# Lattice parameter b and lattice parameter c of crystals of space group Cmcm that contain tin

Calculations with LDA in CP2K were carried out for 6 crystals of space group Cmcm that contain tin, and the resulting lattice parameter b and lattice parameter c are tabulated below.

| crystal | b (Å) | c (Å) |
|---|---|---|
| CoSnH3 | 12.9604 | 4.665 |
| Si3Sn | 11.3123 | 3.986 |
| Sn3SO6 | 11.8392 | 5.558 |
| NiSnH3 | 13.5971 | 4.825 |
| SnH4 | 10.6813 | 4.424 |
| CaSn | 11.3292 | 4.275 |

NiSnH3 has the largest lattice parameter b of the table, 13.5971 Å, and SnH4 the smallest, 10.6813 Å. Crystals with a larger lattice parameter c tend to have a larger lattice parameter b as well. An exception is Sn3SO6: its lattice parameter c is larger than that of CoSnH3 (5.558 Å against 4.665 Å), yet its lattice parameter b is smaller (11.8392 Å against 12.9604 Å). For the 3 crystals that contain hydrogen, the lattice parameter b averages 12.4129 Å. The remaining crystals average 11.4936 Å.